Elastic constant C11 and Fermi velocity of crystals of the CsCl type

The table lists the elastic constant C11 and Fermi velocity of 18 crystals of the CsCl type, calculated with LDA in Quantum ESPRESSO.

```
crystal  C11 (GPa)  mean Fermi velocity (×10⁵ m/s)
FeSi           485                             1.7
LaCd            63                             3.5
TiRu           472                             7.5
TiTc           405                             6.3
LiMg            40                             9.2
NbMo           424                             8.8
CaTl            57                             9.0
YHg            100                             3.1
MnSi           399                             4.3
TiRe           411                             6.8
LiPb            54                            14.2
LaIn            70                             3.1
MgAu           122                            13.1
LaTl            67                             2.7
TiMo           256                             4.5
AlRu           357                             5.7
ScCd           106                             3.1
VRu            380                             3.3
```

In this set of crystals, the elastic constant C11 does not follow the Fermi velocity in any clear way. Among the listed crystals, the Fermi velocity is highest for LiPb (14.2 ×10⁵ m/s) and lowest for FeSi (1.7 ×10⁵ m/s).